We calculate the density of states near the Fermi level and density of 8 crystals that contain molybdenum with MS0, using VASP 6.6.1, and collect the results in the table below.

```
crystal  structure  DOS within 0.2 eV of the Fermi level (states/eV per atom)  density (g/cm³)
GaMo2C    P6_3/mmc                                                       0.53             8.65
TiMo3        Fm-3m                                                       0.77             8.98
VMo3         Fm-3m                                                       0.54             9.40
NbMo3        Fm-3m                                                       0.53             9.86
WMoSiC        Pmm2                                                       0.45            10.37
RuMo     CsCl type                                                       1.31            11.03
Ru3Mo     P6_3/mmc                                                       0.96            11.95
TaMo3        Fm-3m                                                       0.49            12.19
```

We find no clear connection between the density and the density of states near the Fermi level of these crystals. With 1.31 states/eV per atom, RuMo tops the table in density of states near the Fermi level, and WMoSiC comes last with 0.45 states/eV per atom. Along VMo3 0.54 states/eV per atom, NbMo3 0.53 states/eV per atom, TaMo3 0.49 states/eV per atom, one element descends its group and the density of states near the Fermi level falls with each step.